For 15 crystals that contain gallium, the shear modulus and maximum zone-centre phonon frequency without LO shift were calculated with GFN1-xTB. The calculations were run in tblite, and the results are collected in the table. The mean atomic mass is derived from the formula of each crystal rather than calculated.

```json
[
  {"crystal": "Al4GaAs5", "structure": "Imm2", "shear modulus (GPa)": 28.2, "mean atomic mass (u)": 55.2, "max. phonon at Γ, no LO shift (cm⁻¹)": 352},
  {"crystal": "Al2GaAsP2", "structure": "Cm", "shear modulus (GPa)": 35.5, "mean atomic mass (u)": 43.4, "max. phonon at Γ, no LO shift (cm⁻¹)": 404},
  {"crystal": "Al2Ga2SbAs3", "structure": "R3m", "shear modulus (GPa)": 25.8, "mean atomic mass (u)": 67.5, "max. phonon at Γ, no LO shift (cm⁻¹)": 339},
  {"crystal": "AlGa6As5N2", "structure": "Cm", "shear modulus (GPa)": 33.0, "mean atomic mass (u)": 60.6, "max. phonon at Γ, no LO shift (cm⁻¹)": 493},
  {"crystal": "Al4GaAs5", "structure": "Cm", "shear modulus (GPa)": 28.3, "mean atomic mass (u)": 55.2, "max. phonon at Γ, no LO shift (cm⁻¹)": 350},
  {"crystal": "ZnGa4CdO8", "structure": "C2/m", "shear modulus (GPa)": 37.4, "mean atomic mass (u)": 41.8, "max. phonon at Γ, no LO shift (cm⁻¹)": 517},
  {"crystal": "TiGa3N4", "structure": "Pm-3m", "shear modulus (GPa)": 76.0, "mean atomic mass (u)": 39.1, "max. phonon at Γ, no LO shift (cm⁻¹)": 416},
  {"crystal": "AlGa5SbAs5", "structure": "Pm", "shear modulus (GPa)": 26.7, "mean atomic mass (u)": 72.7, "max. phonon at Γ, no LO shift (cm⁻¹)": 345},
  {"crystal": "Ga3SbN4", "structure": "Pm", "shear modulus (GPa)": 34.6, "mean atomic mass (u)": 48.4, "max. phonon at Γ, no LO shift (cm⁻¹)": 553},
  {"crystal": "Ga3In3AsP5", "structure": "P3m1", "shear modulus (GPa)": 25.7, "mean atomic mass (u)": 65.3, "max. phonon at Γ, no LO shift (cm⁻¹)": 360},
  {"crystal": "Al6GaP7", "structure": "R3m", "shear modulus (GPa)": 38.0, "mean atomic mass (u)": 32.0, "max. phonon at Γ, no LO shift (cm⁻¹)": 421},
  {"crystal": "Ga4InAs2P3", "structure": "Cm", "shear modulus (GPa)": 34.3, "mean atomic mass (u)": 63.6, "max. phonon at Γ, no LO shift (cm⁻¹)": 343},
  {"crystal": "Ga4SbAsP2", "structure": "I-42m", "shear modulus (GPa)": 31.5, "mean atomic mass (u)": 67.2, "max. phonon at Γ, no LO shift (cm⁻¹)": 304},
  {"crystal": "Al2Ga2InP5", "structure": "Cm", "shear modulus (GPa)": 36.3, "mean atomic mass (u)": 46.3, "max. phonon at Γ, no LO shift (cm⁻¹)": 400},
  {"crystal": "Ga4SbAsP2", "structure": "Cm", "shear modulus (GPa)": 31.2, "mean atomic mass (u)": 67.2, "max. phonon at Γ, no LO shift (cm⁻¹)": 315}
]
```

Among the listed crystals, the maximum zone-centre phonon frequency without LO shift is highest for Ga3SbN4, at 553 cm⁻¹, and lowest for Ga4SbAsP2 (I-42m), at 304 cm⁻¹. A tendency can be seen for the mean atomic mass to be lower in crystals whose maximum zone-centre phonon frequency without LO shift is higher. This does not hold for every pair. AlGa6As5N2 has a higher maximum zone-centre phonon frequency without LO shift than Al2Ga2InP5 (493 cm⁻¹ against 400 cm⁻¹), but a higher mean atomic mass (60.6 u against 46.3 u). Although the maximum zone-centre phonon frequency without LO shift is nearly the same for Al4GaAs5 (Cm) (350 cm⁻¹) and AlGa5SbAs5 (345 cm⁻¹), their mean atomic mass is not: 55.2 u for Al4GaAs5 (Cm), 72.7 u for AlGa5SbAs5. Whether every one of these crystals can actually be made is not shown by such calculations, and some are known only on paper.